**Exercise: comparing formation energy, density and volume per atom across crystals that contain zirconium**

Using PBEsol as implemented in the unnamed code, the formation energy, density and volume per atom were calculated for 11 crystals that contain zirconium. The results are shown below. No calculation is needed for the mean atomic mass, which is determined by the formula alone.

\begin{tabular}{lrrrr}
\hline
crystal & mean atomic mass (u) & formation energy (eV/atom) & density (g/cm³) & volume per atom (Å³) \\
\hline
Zr4Sb4C (I4/mmm) & 96.0 & 0.0321 & 5.34 & 29.88 \\
ZrMo2CN2 (Imm2) & 53.9 & -0.6828 & 8.26 & 10.83 \\
ZrNb3C4 (R-3m) & 52.2 & -0.7207 & 7.61 & 11.40 \\
ZrHf3Mo2N6 (R3) & 75.2 & -1.1739 & 11.20 & 11.15 \\
ZrS2 (I4\_1/amd) & 51.8 & -1.4941 & 3.74 & 22.99 \\
Ca4Zr3HfS12 (Pm) & 49.9 & -1.8208 & 3.96 & 20.89 \\
ZrSnPb2O6 (Fm-3m) & 72.0 & -1.9807 & 8.65 & 13.83 \\
ZrHfTiGeO8 (P2) & 43.2 & -2.9106 & 5.75 & 12.48 \\
Ba2Zr3PbO9 (P4/mmm) & 60.0 & -3.0808 & 6.88 & 14.48 \\
Ca3ZrHf2O9 (P4/mmm) & 47.5 & -3.2282 & 5.80 & 13.60 \\
Sr4ZrHfTi2O12 (Pmm2) & 45.4 & -3.2905 & 5.77 & 13.07 \\
\hline
\end{tabular}

Here the volume per atom and the density tend to move in opposite directions. Not every pair follows this. Although ZrSnPb2O6 has a larger volume per atom than ZrHfTiGeO8 (13.83 Å³ against 12.48 Å³), its density is higher (8.65 g/cm³ against 5.75 g/cm³). The mean atomic mass of ZrSnPb2O6 is 72.0 u, compared with 43.2 u for ZrHfTiGeO8. This difference is large enough to outweigh the larger volume per atom of ZrSnPb2O6, and it explains why ZrSnPb2O6 is the denser crystal. The largest volume per atom in the table is that of Zr4Sb4C, at 29.88 Å³. At the other end stands ZrMo2CN2, with 10.83 Å³.

Keep in mind that these calculations cannot show whether every crystal listed can actually be made, and some are known only on paper.